# Calculated defect formation energy, maximum shift of a host atom and outward shift of the neighbours of tungsten vacancies in crystals that contain nitrogen

The table below lists the defect formation energy, maximum shift of a host atom and outward shift of the neighbours of 11 tungsten vacancies in crystals that contain nitrogen, calculated with PET-MAD-S 1.6 in UPET.

| crystal | crystal structure | defect | defect formation energy (eV) | max. shift of a host atom (Å) | mean outward shift of neighbours (Å) |
|---|---|---|---|---|---|
| WN | WC type | W vacancy, cell of 35 atoms | -3.337 | 0.124 | 0.08 |
| TaW3N4 | Amm2 | W vacancy (site 1 of 3), cell of 23 atoms | -2.917 | 0.120 | 0.09 |
| TaWN2 | P-6m2 | W vacancy, cell of 35 atoms | -2.653 | 0.135 | 0.09 |
| W3MoN4 | Cm | W vacancy (site 2 of 3), cell of 23 atoms | -2.393 | 0.133 | 0.09 |
| W2MoN3 | R32 | W vacancy, cell of 23 atoms | -2.330 | 0.090 | 0.08 |
| W3Mo2N5 | Cm | W vacancy (site 3 of 3), cell of 29 atoms | -2.301 | 0.146 | 0.08 |
| TaW2CN2 | P3m1 | W vacancy (next to 6 N), cell of 23 atoms | -0.987 | 0.112 | 0.10 |
| WMoN2 | P6_3/mmc | W vacancy, cell of 31 atoms | -0.697 | 0.176 | 0.05 |
| WMo3N4 | P-6m2 | W vacancy, cell of 31 atoms | -0.190 | 0.179 | 0.06 |
| NbW2CN2 | P-6m2 | W vacancy, cell of 23 atoms | 1.057 | 0.105 | 0.08 |
| TiTaWN3 | P-6 | W vacancy, cell of 35 atoms | 2.052 | 0.093 | 0.09 |

The defect formation energy ranges from -3.337 eV for the W vacancy in WN to 2.052 eV for the W vacancy in TiTaWN3. No clear trend links the defect formation energy to the outward shift of the neighbours across this set.